**Density of states near the Fermi level and work function across a set of films that contain tungsten**

Using SIESTA 5.4.2 with PBEsol, the density of states near the Fermi level and work function were calculated for 6 films that contain tungsten. The table below shows what came out. Before these calculations, the crystal structures had been relaxed with r2SCAN.

\begin{tabular}{lrrrr}
\hline
crystal & crystal structure & film & DOS within 0.2 eV of the Fermi level (states/eV per atom) & work function (eV) \\
\hline
W2MoSi4Ge2(100) & Fmm2 & 6.9 Å & 0.720 & 4.3 \\
TaW(100) & Cmmm & 4.8 Å & 1.208 & 3.1 \\
CuPt2W(110) & P4/mmm & 7.8 Å & 0.683 & 4.9 \\
TaW3Mo(010) & Fmm2 & 9.0 Å & 0.734 & 4.4 \\
WMo(100) & C2/m & 4.4 Å & 1.000 & 4.3 \\
TaW6(10-10) & R-3 & 3.4 Å & 1.188 & 4.3 \\
\hline
\end{tabular}

As a rule, crystals with a higher density of states near the Fermi level have a smaller work function, though the rule does not hold in every case. One exception is given by TaW3Mo(010) and W2MoSi4Ge2(100), with values of density of states near the Fermi level of 0.734 states/eV per atom and 0.720 states/eV per atom and values of work function of 4.4 eV and 4.3 eV. Here the crystal with the higher density of states near the Fermi level, TaW3Mo(010), has the larger work function. Of all the crystals in the table, CuPt2W(110) has the largest work function, at 4.9 eV, and TaW(100) has the smallest work function, at 3.1 eV. Looking only at the density of states near the Fermi level, we could hardly tell TaW(100) (1.208 states/eV per atom) from TaW6(10-10) (1.188 states/eV per atom). Their work function, however, is clearly different, with 3.1 eV for TaW(100) and 4.3 eV for TaW6(10-10).